Computed maximum zone-centre phonon frequency without LO shift, density and shear modulus for crystals of space group I-4m2

You'll find 8 crystals of space group I-4m2 listed below together with their maximum zone-centre phonon frequency without LO shift, density and shear modulus, each calculated with SevenNet-0 using SevenNet 0.13.0. Whether all of these crystals can be made is not something calculations like these can settle. Some of them exist only on paper.

```
crystal     max. phonon at Γ, no LO shift (cm⁻¹)  density (g/cm³)  shear modulus (GPa)
NbSi2BiO8                                    997             5.63                   54
LaGdP2O8                                    1010             5.02                   40
HfNiRuSi2                                    499             8.97                   39
HfNiIrSi2                                    525            10.99                   36
ZrVRuSi2                                     523             6.49                   29
GaIn4As2P3                                   305             4.85                   26
AlIn2As2P                                    332             4.61                   25
Cd5TeSe2S2                                   241             5.12                   13
```

The shear modulus ranges from 13 GPa for Cd5TeSe2S2 up to 54 GPa for NbSi2BiO8. In most cases a higher shear modulus goes with a higher maximum zone-centre phonon frequency without LO shift, although there are exceptions. Take NbSi2BiO8 and LaGdP2O8, which do not fit: the shear modulus of NbSi2BiO8 is higher (54 GPa, against 40 GPa for LaGdP2O8), whilst its maximum zone-centre phonon frequency without LO shift is lower (997 cm⁻¹, against 1010 cm⁻¹). Averaged over the 4 crystals that contain silicon, the shear modulus is 40 GPa. For the others it is 26 GPa.